Calculated volume per atom, band gap and formation energy of crystals that contain aluminium

The volume per atom, band gap and formation energy of 9 crystals that contain aluminium were calculated with PBEsol in ABINIT 10.8.3, and the results are collected in the following table.

| crystal | structure | volume per atom (Å³) | band gap (eV) | formation energy (eV/atom) |
|---|---|---|---|---|
| LuAlO3 | I4/mcm | 9.8 | 3.95 | −3.309 |
| YScAlInO6 | R3 | 11.3 | 3.40 | −2.957 |
| Al2CdS4 | I-4 | 22.2 | 2.81 | −0.976 |
| YAl3Ga2N6 | Cm | 11.8 | 2.59 | −1.207 |
| Al4AsP3 | Amm2 | 21.1 | 1.21 | −0.539 |
| AlNiBN | P4/nmm | 9.2 | 0.00 | −0.419 |
| Nb3Al | Pm-3n | 17.0 | 0.00 | −0.184 |
| TiAl2Cu | R3m | 14.8 | 0.00 | −0.082 |
| AlRuMo2 | Heusler | 14.7 | 0.00 | 0.173 |

No crystal in the table exceeds the formation energy of AlRuMo2 (0.173 eV/atom), and none falls below that of LuAlO3 (−3.309 eV/atom). Formation energy and band gap are negatively correlated in this set: crystals whose formation energy is higher mostly have a smaller band gap. One exception concerns Al2CdS4 and YAl3Ga2N6. The formation energy is higher for Al2CdS4 (−0.976 eV/atom) than for YAl3Ga2N6 (−1.207 eV/atom), whereas the band gap is larger for Al2CdS4 (2.81 eV) than for YAl3Ga2N6 (2.59 eV).

Compared with measurement, band gaps from PBEsol are usually too small.